Calculations with HSE06+D3(BJ)-ATM in the unnamed plane-wave code provided the minimum direct gaps of 7 crystals of space group Cm, which are listed in the table below. The crystal structures used in these calculations had previously been relaxed with PBEsol. The mean atomic mass requires no calculation, since it is determined by the formula alone.

| crystal | mean atomic mass (u) | minimum direct gap (eV) |
|---|---|---|
| In3Ag5O4 | 79 | 0.34 |
| Zn3HgTeS3 | 78 | 0.95 |
| Al5In2Sb4AsP2 | 71 | 1.30 |
| Zn5Se2S3 | 58 | 2.92 |
| Al3Ga2InN6 | 35 | 3.24 |
| YAl3Ga2N6 | 33 | 3.93 |
| ScAl3Ga2N6 | 29 | 4.38 |

Among these crystals, ScAl3Ga2N6 has the largest minimum direct gap, at 4.38 eV, and In3Ag5O4 the smallest, at 0.34 eV. The orders by minimum direct gap and by mean atomic mass are exact opposites in this table. Of the crystals in the table, 3 contain gallium. Their mean minimum direct gap is 3.85 eV, against 1.38 eV for the others.